# Computed minimum optical phonon frequency and elastic constant C13 of crystals that contain zirconium

The table holds calculated minimum optical phonon frequency and elastic constant C13. It covers 7 crystals that contain zirconium. The method is PBEsol, and the program is VASP 6.6.1.

| crystal | structure | min. optical phonon at Γ (cm⁻¹) | C13 (GPa) |
|---|---|---|---|
| SrZrTeO2 | P4/mmm | -144.1 | 19 |
| Zr2GaSb3 | P-4m2 | 86.7 | 57 |
| ZrHgS3 | R-3c | 22.7 | 65 |
| Zr2HfC | P6_3/mmc | 45.0 | 68 |
| Zr4AuP | P4/mcc | 85.3 | 102 |
| ZrTiCo2As2 | P-4m2 | 141.8 | 109 |
| ZrGe2O6 | P-31m | 173.4 | 153 |

Where the elastic constant C13 is higher, the minimum optical phonon frequency is usually higher too. Zr2HfC and Zr2GaSb3 are one exception to this. The elastic constant C13 of Zr2HfC is higher (68 GPa against 57 GPa). Its minimum optical phonon frequency is lower (45.0 cm⁻¹ against 86.7 cm⁻¹). The minimum optical phonon frequency ranges from -144.1 cm⁻¹ for SrZrTeO2 to 173.4 cm⁻¹ for ZrGe2O6. In the phonon table, imaginary frequencies are listed with a minus sign. Any entry of this kind means the structure is not stable in this form.